Calculations with r2SCAN, run in the unnamed code, provide the band gap, lattice parameter b and lattice parameter c of the 7 crystals of space group P2/m that contain tellurium listed below.

| crystal | band gap (eV) | b (Å) | c (Å) |
|---|---|---|---|
| MgSnPb2Te4 | 0.307 | 4.490 | 7.816 |
| HgSnPb2Te4 | 0.000 | 4.506 | 7.859 |
| ZnSnPb2Te4 | 0.000 | 4.440 | 7.770 |
| BeSnPb2Te4 | 0.000 | 4.420 | 7.693 |
| Li2YSbTe4 | 1.119 | 4.340 | 7.563 |
| Li2YSbTe2Se2 | 0.894 | 4.217 | 7.310 |
| FeRuTe4 | 0.431 | 3.961 | 6.348 |

A larger lattice parameter b is usually accompanied by a smaller band gap in this table. An exception is MgSnPb2Te4 compared with BeSnPb2Te4. Its lattice parameter b is larger: 4.490 Å versus 4.420 Å. Its band gap is larger: 0.307 eV versus 0.000 eV. Those 4 crystals in the table that contain lead average 0.077 eV in band gap, while the others average 0.815 eV.